Calculated maximum atomic spin moment and maximum gap near the Fermi level for titanium vacancies

Below are 8 titanium vacancies with their maximum atomic spin moment and maximum gap near the Fermi level, each calculated with r2SCAN using the unnamed code. All calculations use structures relaxed earlier with PBE.

```json
[
  {"crystal": "Mg2TiO4", "crystal structure": "spinel", "defect": "Ti vacancy, cell of 27 atoms", "max. spin moment of an atom (μB)": 0.000, "max. gap near the Fermi level (eV)": 4.305},
  {"crystal": "ZrHfTi2O8", "crystal structure": "I-4", "defect": "Ti vacancy (site 2 of 2), cell of 23 atoms", "max. spin moment of an atom (μB)": 0.713, "max. gap near the Fermi level (eV)": 2.229},
  {"crystal": "ZrTi3O8", "crystal structure": "C222", "defect": "Ti vacancy (site 2 of 2), cell of 35 atoms", "max. spin moment of an atom (μB)": 0.988, "max. gap near the Fermi level (eV)": 2.182},
  {"crystal": "BaTiO3", "crystal structure": "Cmm2", "defect": "Ti vacancy, +2.4% biaxial strain in the (110) plane, cell of 29 atoms", "max. spin moment of an atom (μB)": 0.532, "max. gap near the Fermi level (eV)": 2.164},
  {"crystal": "KLaTi2O6", "crystal structure": "P4/mmm", "defect": "Ti vacancy, cell of 39 atoms", "max. spin moment of an atom (μB)": 0.627, "max. gap near the Fermi level (eV)": 2.056},
  {"crystal": "TiO2", "crystal structure": "C2/m", "defect": "Ti vacancy (5-fold site), cell of 35 atoms", "max. spin moment of an atom (μB)": 0.406, "max. gap near the Fermi level (eV)": 1.891},
  {"crystal": "Ba2SrTi3O9", "crystal structure": "P4mm", "defect": "Ti vacancy (site 1 of 3), cell of 29 atoms", "max. spin moment of an atom (μB)": 0.504, "max. gap near the Fermi level (eV)": 1.842},
  {"crystal": "La4Ti5Te3O24", "crystal structure": "P1", "defect": "Ti vacancy (site 1 of 5), cell of 35 atoms", "max. spin moment of an atom (μB)": 0.722, "max. gap near the Fermi level (eV)": 1.550}
]
```

The maximum atomic spin moment does not follow the maximum gap near the Fermi level in any clear way here. The maximum atomic spin moment of the Ti vacancy in ZrTi3O8 is 0.988 μB, that of the Ti vacancy in BaTiO3 0.532 μB, although their maximum gap near the Fermi level is nearly the same (2.182 eV against 2.164 eV). The Ti vacancy in Mg2TiO4 has the largest maximum gap near the Fermi level in the table (4.305 eV), and the Ti vacancy in La4Ti5Te3O24 has the smallest (1.550 eV).